## Volume per atom, band gap and formation energy for a set of crystals that contain selenium

VASP calculations with vdW-DF-cx gave the volume per atom, band gap and formation energy of the 9 crystals that contain selenium in the table. Unlike the other columns, the mean atomic mass is fixed by the formula alone.

\begin{tabular}{lrrrr}
\hline
crystal & volume per atom (Å³) & band gap (eV) & mean atomic mass (u) & formation energy (eV/atom) \\
\hline
NbAg3Se4 (P-43m) & 28.092 & 1.378 & 91.6 & -0.31 \\
InSbSe3 (R3m) & 25.810 & 0.350 & 94.7 & -0.39 \\
Ti3Te5Se (R3) & 25.035 & 0.000 & 95.6 & -0.80 \\
Zr2SeS3 (P3m1) & 22.545 & 0.000 & 59.6 & -1.44 \\
NbCu3Se4 (P-43m) & 21.992 & 1.313 & 74.9 & -0.45 \\
Na4SeS5 (Cm) & 21.333 & 1.020 & 33.1 & -0.78 \\
TaMoSe4 (P-6m2) & 20.688 & 0.000 & 98.8 & -0.74 \\
ScSe (NiAs type) & 20.120 & 0.000 & 62.0 & -1.69 \\
Mo2SeS3 (P3m1) & 18.155 & 0.760 & 61.2 & -0.96 \\
\hline
\end{tabular}

The formation energy is highest for NbAg3Se4 (-0.31 eV/atom) and lowest for ScSe (-1.69 eV/atom). A larger band gap generally goes with a higher formation energy here, though not in every case.

An exception: Mo2SeS3 has a larger band gap than TaMoSe4 (0.760 eV against 0.000 eV), yet its formation energy is lower (-0.96 eV/atom against -0.74 eV/atom). Compared with InSbSe3, Na4SeS5 too combines a larger band gap (1.020 eV against 0.350 eV) with a lower formation energy (-0.78 eV/atom against -0.39 eV/atom).